## Crystals that contain oxygen: calculated formation energy, mean nearest-neighbour distance, band gap and density

This table collects calculated formation energy, mean nearest-neighbour distance, band gap and density for 17 crystals that contain oxygen, obtained with r2SCAN in VASP.

| crystal | structure | formation energy (eV/atom) | mean nearest-neighbour distance (Å) | band gap (eV) | density (g/cm³) |
|---|---|---|---|---|---|
| AuO2 | fluorite | 0.495 | 2.2247 | 0.00 | 11.2 |
| VMoO5 | I4mm | -2.173 | 1.8091 | 0.00 | 3.3 |
| SrVInO4 | I4mm | -2.345 | 2.0852 | 0.00 | 5.7 |
| ZnSnO2 | C2/m | -1.198 | 2.0949 | 0.00 | 6.7 |
| Sr4TiRuO8 | Cmmm | -2.896 | 2.1084 | 0.00 | 5.4 |
| CdSnO2 | Pmn2_1 | -1.149 | 2.2516 | 0.47 | 6.8 |
| LaScCu2Te2O2 | P4mm | -1.944 | 2.4272 | 0.56 | 6.6 |
| CdTiO3 | cubic perovskite | -2.383 | 2.0850 | 0.59 | 6.1 |
| CaFeClO2 | C2/m | -2.320 | 2.1655 | 0.82 | 3.3 |
| MgSnO2 | P4_2mc | -1.934 | 2.0396 | 1.28 | 4.1 |
| NaHf2BiO6 | Fm-3m | -2.779 | 2.2045 | 1.40 | 8.4 |
| LaTaSn2O6 | Fm-3m | -2.219 | 2.2259 | 1.60 | 6.8 |
| FePO4 | P6_422 | -2.117 | 1.5798 | 1.97 | 2.6 |
| Ag2MoO4 | spinel | -1.347 | 1.9770 | 2.37 | 6.2 |
| La2ScInO6 | Fm-3m | -3.123 | 2.2024 | 2.98 | 6.4 |
| Th2ZrO6 | P-3m1 | -4.028 | 2.2864 | 4.35 | 8.9 |
| Li6PBrO5 | F-43m | -2.391 | 1.8539 | 6.27 | 2.7 |

The values of mean nearest-neighbour distance span from 2.4272 Å for LaScCu2Te2O2 down to 1.5798 Å for FePO4. The density and the mean nearest-neighbour distance tend to rise together across the table. Ag2MoO4 and CaFeClO2 are one exception to this tendency: Ag2MoO4 has the higher density (6.2 g/cm³ against 3.3 g/cm³), yet its mean nearest-neighbour distance is smaller (1.9770 Å against 2.1655 Å).